Minimum direct gap and mean nearest-neighbour distance of crystals that contain beryllium: calculated values

The table below gives the minimum direct gap and mean nearest-neighbour distance of 15 crystals that contain beryllium, calculated with PBE in the unnamed plane-wave code.

<table>
<tr><th>crystal</th><th>structure</th><th>minimum direct gap (eV)</th><th>mean nearest-neighbour distance (Å)</th></tr>
<tr><td>BeSO4</td><td>F-43m</td><td>6.10</td><td>1.4957</td></tr>
<tr><td>KBe2BO3F2</td><td>R32</td><td>6.02</td><td>1.6105</td></tr>
<tr><td>BeS</td><td>zinc blende</td><td>5.61</td><td>2.1114</td></tr>
<tr><td>MgBe3O4</td><td>Amm2</td><td>5.29</td><td>1.6684</td></tr>
<tr><td>MgBe3O4</td><td>P3m1</td><td>4.68</td><td>1.6652</td></tr>
<tr><td>BaBe3O4</td><td>P-62c</td><td>4.40</td><td>1.7396</td></tr>
<tr><td>SrBe3O4</td><td>P-62c</td><td>4.12</td><td>1.7086</td></tr>
<tr><td>CaBe3O4</td><td>P-62c</td><td>3.90</td><td>1.6892</td></tr>
<tr><td>CaBe3O4</td><td>Amm2</td><td>3.83</td><td>1.6787</td></tr>
<tr><td>Be3CdO4</td><td>Amm2</td><td>2.29</td><td>1.6737</td></tr>
<tr><td>Zn4Be4SeS7</td><td>P3m1</td><td>1.98</td><td>2.2012</td></tr>
<tr><td>ZnBe3TeSe2S</td><td>Cm</td><td>1.75</td><td>2.2558</td></tr>
<tr><td>Be3CdHgSe5</td><td>Imm2</td><td>1.16</td><td>2.3548</td></tr>
<tr><td>Zn3Be2Te3Se2</td><td>R3m</td><td>0.82</td><td>2.4299</td></tr>
<tr><td>La2BeSb2S</td><td>P-6m2</td><td>0.47</td><td>2.7138</td></tr>
</table>

The minimum direct gap and the mean nearest-neighbour distance tend to move in opposite directions: crystals with a larger minimum direct gap mostly show a smaller mean nearest-neighbour distance. This does not hold for BeS and Be3CdO4. The minimum direct gap of BeS is larger, at 5.61 eV against 2.29 eV, but its mean nearest-neighbour distance is larger, at 2.1114 Å against 1.6737 Å. Likewise, BaBe3O4 has a larger minimum direct gap than CaBe3O4 (Amm2), at 4.40 eV against 3.83 eV, but a larger mean nearest-neighbour distance, at 1.7396 Å against 1.6787 Å. The series CaBe3O4 (P-62c) 1.6892 Å, SrBe3O4 1.7086 Å, BaBe3O4 1.7396 Å varies a single element down its group, and the mean nearest-neighbour distance grows with each step. In the table, La2BeSb2S has the largest mean nearest-neighbour distance and BeSO4 the smallest mean nearest-neighbour distance, with values of 2.7138 Å and 1.4957 Å respectively.